Calculations with r2SCAN in VASP 6.6.1 gave the minimum direct gaps of the 12 crystals that contain phosphorus listed here. Before these calculations, all structures had been relaxed using PBEsol. Mean atomic masses were taken from the composition given by each formula and were not part of the calculated results.

| crystal | mean atomic mass (u) | minimum direct gap (eV) |
|---|---|---|
| Ga2B2PN3 (P3m1) | 29 | 1.09 |
| SrZn2AsP (P3m1) | 65 | 0.98 |
| Al4InAs2P3 (Imm2) | 47 | 1.67 |
| AlIn2SbP2 (Imm2) | 73 | 0.75 |
| Ba2LaPO6 (Fm-3m) | 54 | 4.75 |
| AlGa4AsP4 (R3m) | 50 | 1.76 |
| Al4In3As4P3 (R3m) | 60 | 1.36 |
| Ga5InAs5P (P3m1) | 72 | 0.51 |
| Sr3P2O8 (R-3m) | 35 | 6.64 |
| AlIn3P4 (P3m1) | 62 | 1.63 |
| Al4Sb3P (P-43m) | 63 | 1.24 |
| Ga5As3P2 (R3m) | 64 | 1.36 |

Crystals with a larger minimum direct gap tended to have a lower mean atomic mass. An exception was Ba2LaPO6: its minimum direct gap of 4.75 eV was larger than the 1.09 eV of Ga2B2PN3, yet its mean atomic mass, 54 u, was higher than that of Ga2B2PN3, 29 u. The minimum direct gap ranged from 0.51 eV for Ga5InAs5P to 6.64 eV for Sr3P2O8.